## Computed band gap and surface energy for a set of films that contain phosphorus

This table collects the calculated band gap and surface energy of 16 films that contain phosphorus. GPAW serves for all calculations, which use PBEsol.

```
crystal	crystal structure	film	band gap (eV)	surface energy (J/m²)
ZrVP(001)	Pnma	3.9 Å	0.00	2.508
Al5AsP4(100)	I-4	4.4 Å	0.15	1.240
TaNbP2(11-20)	P-6m2	9.9 Å	0.00	2.748
AlBP2(100)	C2/m	17.7 Å	0.00	0.779
CeRuPO(100)	P4/nmm	7.9 Å	0.00	1.749
Ga3As2P(100)	I-4m2	7.9 Å	1.00	0.773
Nb2AsP(010)	Imm2	8.5 Å	0.00	2.798
CaCoNiP2(100)	I-4m2	5.7 Å	0.00	1.453
AlGeP(11-20)	P3m1	5.9 Å	0.00	1.028
Lu2BiP(11-20)	R-3m	4.0 Å	0.67	1.019
WP(001)	Pnma	12.5 Å	0.00	2.473
In2PN(11-20)	P3m1	5.7 Å	0.60	0.654
Ga5AsP4(010)	Cm	7.8 Å	1.14	0.855
Al2BAsP2(100)	I-4m2	9.1 Å	0.00	0.829
Zn2PI(11-20)	P3m1	6.0 Å	2.07	0.360
BaRu2P2(101)	I4/mmm	7.6 Å	0.00	1.619
```

The band gap and the surface energy run in opposite directions: where the band gap is larger, the surface energy is usually lower. One exception is Al5AsP4(100): its band gap is larger than that of AlBP2(100) (0.15 eV against 0.00 eV), yet its surface energy is higher (1.240 J/m² against 0.779 J/m²). Nb2AsP(010) has the highest surface energy in the table (2.798 J/m²), and Zn2PI(11-20) has the lowest surface energy (0.360 J/m²).